# Surface energy and mean nearest-neighbour distance of films with (110) faces

The table lists surface energy and mean nearest-neighbour distance for 14 films with (110) faces, calculated with rigid-ion Morse in LAMMPS 22 Jul 2025.

| crystal | crystal structure | film | surface energy (J/m²) | mean nearest-neighbour distance (Å) |
|---|---|---|---|---|
| BaO(110) | rock salt | 6.0 Å | 1.00 | 2.719 |
| MnO(110) | rock salt | 7.9 Å | 1.74 | 2.163 |
| Mg3ZnO4(110) | P4/mmm | 10.7 Å | 1.08 | 2.098 |
| MgZnO2(110) | P4/mmm | 12.7 Å | 1.05 | 2.095 |
| Mg3Zn2O5(110) | I4/mmm | 8.5 Å | 1.06 | 2.088 |
| ZrO2(110) | I4_1/amd | 5.6 Å | 2.64 | 2.023 |
| SnO2(110) | rutile | 10.2 Å | 1.94 | 2.005 |
| MgO(110) | zinc blende | 11.4 Å | 1.28 | 1.957 |
| ZrTiO4(110) | C2/m | 3.6 Å | 1.49 | 1.899 |
| GeO2(110) | rutile | 15.9 Å | 1.92 | 1.847 |
| TiO2(110) | I4_1/amd | 6.7 Å | 2.16 | 1.835 |
| GeSnO4(110) | I4_1md | 6.9 Å | 1.96 | 1.818 |
| Li2GeO3(110) | Cmc2_1 | 9.5 Å | 0.86 | 1.776 |
| Li2SiO3(110) | Cmc2_1 | 14.0 Å | 1.01 | 1.700 |

No clear relation between mean nearest-neighbour distance and surface energy shows in this table. The highest surface energy belongs to ZrO2(110) (2.64 J/m²), the lowest surface energy to Li2GeO3(110) (0.86 J/m²). Surface energy averages 1.06 J/m² over the 3 crystals that contain zinc and 1.64 J/m² over the remaining ones.